### Table of crystals with the zinc-blende structure with density, minimum direct gap and mean nearest-neighbour distance

Below are 6 crystals with the zinc-blende structure with their density, minimum direct gap and mean nearest-neighbour distance. All values are calculated: PBE+SOC, run in SIESTA 5.4.2.

| crystal | density (g/cm³) | minimum direct gap (eV) | mean nearest-neighbour distance (Å) |
|---|---|---|---|
| ZnO | 5.4 | 0.80 | 2.0066 |
| GaP | 3.9 | 1.57 | 2.3983 |
| MgTe | 3.6 | 2.14 | 2.8341 |
| AlAs | 3.6 | 1.81 | 2.4905 |
| CsF | 3.5 | 5.01 | 2.8540 |
| MgS | 2.0 | 3.30 | 2.4848 |

A larger mean nearest-neighbour distance tends to go with a larger minimum direct gap, though not in every case. One exception: MgTe has a larger mean nearest-neighbour distance than MgS, 2.8341 Å against 2.4848 Å, but its minimum direct gap is smaller, 2.14 eV against 3.30 eV.